Calculated density and volume per atom of crystals that contain copper

This table covers 9 crystals that contain copper. Its columns give the density and volume per atom, computed with MEAM using LAMMPS 22 Jul 2025. One column is different. The mean atomic mass comes from the formula, not from the calculations.

| crystal | mean atomic mass (u) | density (g/cm³) | volume per atom (Å³) |
|---|---|---|---|
| CuPt3 (Pmmm) | 162.20 | 18.7 | 14.407 |
| CuPt (R-3m) | 129.31 | 15.5 | 13.818 |
| CuPd3 (I4/mmm) | 95.70 | 11.5 | 13.772 |
| NiCu5 (P4/mmm) | 62.74 | 8.9 | 11.643 |
| NiCu5 (C2/m) | 62.74 | 8.9 | 11.645 |
| NiCu (P-6m2) | 61.12 | 8.9 | 11.357 |
| Co7Cu (P4/mmm) | 59.51 | 8.8 | 11.198 |
| ZrCu (R-3m) | 77.39 | 7.1 | 18.110 |
| Zr3Cu (Cu3Au type) | 84.30 | 6.9 | 20.195 |

Zr3Cu has the largest volume per atom here, 20.195 Å³. Co7Cu has the smallest, 11.198 Å³. Now compare the volume per atom with the mean atomic mass. Crystals whose volume per atom is larger mostly have a higher mean atomic mass too. This is a tendency, not a strict rule.

ZrCu and CuPt break the pattern. The volume per atom of ZrCu is larger: 18.110 Å³ against 13.818 Å³. But its mean atomic mass is lower: 77.39 u against 129.31 u. Take the 3 crystals that contain nickel as one group. Their volume per atom averages 11.548 Å³. Everything else averages 15.250 Å³.